## Poisson's ratio, isotopically pure lattice thermal conductivity at 300 K, transverse speed of sound and longitudinal speed of sound of crystals that contain phosphorus

For 13 crystals that contain phosphorus I calculated the Poisson's ratio, isotopically pure lattice thermal conductivity at 300 K, transverse speed of sound and longitudinal speed of sound with PET-MAD-S 1.6, running the calculations in UPET. The table lists the results.

| crystal | structure | Poisson's ratio | lattice thermal conductivity at 300 K, single isotopes (W/(m K)) | transverse speed of sound (km/s) | longitudinal speed of sound (km/s) |
|---|---|---|---|---|---|
| In5As4P | Imm2 | 0.3094 | 22 | 2.15 | 4.092 |
| CuPSe | Pnma | 0.3090 | 7 | 2.53 | 4.809 |
| In7Sb2As4P | R3m | 0.3031 | 10 | 2.08 | 3.911 |
| AlIn4As2P3 | R3m | 0.2957 | 20 | 2.53 | 4.702 |
| GaIn2As2P | I-4m2 | 0.2800 | 22 | 2.45 | 4.431 |
| Al7Sb2As4P | R3m | 0.2615 | 30 | 3.11 | 5.469 |
| Al3GaInP5 | R3m | 0.2603 | 35 | 3.66 | 6.422 |
| ZnSnAsP | I2_12_12_1 | 0.2580 | 23 | 2.67 | 4.670 |
| Al2BSbP2 | P3m1 | 0.2404 | 64 | 3.89 | 6.661 |
| Ga5As4P | Imm2 | 0.2350 | 28 | 2.88 | 4.890 |
| Ga4As3P | P-43m | 0.2341 | 32 | 2.91 | 4.941 |
| Al3B2As3P2 | R3m | 0.2286 | 31 | 4.12 | 6.951 |
| Rb2Mg2SbP | P4mm | 0.2087 | 3 | 2.30 | 3.794 |

On the whole, a higher isotopically pure lattice thermal conductivity at 300 K goes with a higher transverse speed of sound in this table. Compare In5As4P with CuPSe. With 22 W/(m K) against 7 W/(m K), In5As4P has a higher isotopically pure lattice thermal conductivity at 300 K, yet its transverse speed of sound of 2.15 km/s is lower than the 2.53 km/s of CuPSe. The 5 crystals that contain aluminium have a mean isotopically pure lattice thermal conductivity at 300 K of 36 W/(m K), the others one of 18 W/(m K). I find the highest isotopically pure lattice thermal conductivity at 300 K for Al2BSbP2 (64 W/(m K)) and the lowest isotopically pure lattice thermal conductivity at 300 K for Rb2Mg2SbP (3 W/(m K)).